**Data set: crystals of the NiAs type and their lattice parameter a and minimum optical phonon frequency**

We consider 6 crystals of the NiAs type. For each of them, lattice parameter a and minimum optical phonon frequency were calculated with HSE06, using the unnamed plane-wave code.

<table>
<tr><th>crystal</th><th>a (Å)</th><th>min. optical phonon at Γ (cm⁻¹)</th></tr>
<tr><td>PtAs</td><td>3.8324</td><td>31</td></tr>
<tr><td>NiSn</td><td>3.9250</td><td>134</td></tr>
<tr><td>PdTe</td><td>4.1564</td><td>77</td></tr>
<tr><td>AuSn</td><td>4.3634</td><td>50</td></tr>
<tr><td>ThBi</td><td>4.5075</td><td>82</td></tr>
<tr><td>InSn</td><td>4.6008</td><td>71</td></tr>
</table>

Now we compare the minimum optical phonon frequency with the lattice parameter a. In this table, no clear relation between them can be seen.